## Formation energy and volume per atom of crystals that contain tantalum

For 9 crystals that contain tantalum, I computed the formation energy and volume per atom with VASP at the MS2 level, and the results are collected in the following table. I obtained the mean atomic mass from the formula, not from the calculations.

```
crystal	structure	formation energy (eV/atom)	volume per atom (Å³)	mean atomic mass (u)
HfTaVN3	P3m1	-1.2503	10.230	75.40
ZrTa3C4	Cmmm	-0.6886	11.406	85.26
TaW2MoN4	Amm2	-0.4498	10.224	87.58
HfTaWN3	P3m1	-0.8311	10.598	97.55
Ta2AlC	P6_3/mmc	-0.5317	14.134	100.22
TaMoSi	P-62m	-0.4605	15.104	101.66
TaMo2	P4/mmm	-0.1544	16.145	124.28
TaMo	P4/nmm	-0.1321	16.472	138.45
TiTaW2	P4/mmm	0.0120	16.012	149.12
```

Where one crystal has a higher mean atomic mass than another, its volume per atom is in most cases larger too. The tendency does not hold for TaW2MoN4 and HfTaVN3. The mean atomic mass is 87.58 u for TaW2MoN4 and 75.40 u for HfTaVN3, so it is higher for TaW2MoN4, whereas the volume per atom of TaW2MoN4 (10.224 Å³) is smaller than that of HfTaVN3 (10.230 Å³). The 3 crystals that contain nitrogen have a mean volume per atom of 10.351 Å³, and the others one of 14.879 Å³.